Computed density and net spin moment per atom of selected crystals that contain palladium

The calculations used revTPSS as implemented in VASP 6.6.1. They were carried out for 11 crystals that contain palladium. The table gives the resulting density and net spin moment per atom.

| crystal | structure | density (g/cm³) | net moment per atom (μB) |
|---|---|---|---|
| Co2Cu4PdPt | P4mm | 11.57 | 0.5 |
| NiPd | P4/mmm | 10.85 | 0.6 |
| NiPd | WC type | 10.73 | 0.5 |
| CoPd | WC type | 10.71 | 1.1 |
| CoPd | R-3m | 10.69 | 0.0 |
| FePd | WC type | 10.12 | 1.6 |
| FePd | CsCl type | 9.89 | 1.7 |
| MnPd | CsCl type | 9.17 | 2.3 |
| Fe3Co2Pd | P4/mmm | 9.16 | 2.1 |
| MnFeNiPd | P4mm | 9.13 | 1.9 |
| Fe3PdN | Pm-3m | 8.58 | 1.7 |

In most pairs of crystals, the one with the higher density has the smaller net spin moment per atom. Compare NiPd (P4/mmm) with CoPd (R-3m). NiPd (P4/mmm) has the higher density of the two, 10.85 g/cm³ against 10.69 g/cm³. Its net spin moment per atom is still larger, 0.6 μB against 0.0 μB. This pair is an exception. Split the table into the 5 crystals that contain iron and the others. The mean density is 9.38 g/cm³ in the first group. It is 10.62 g/cm³ in the second.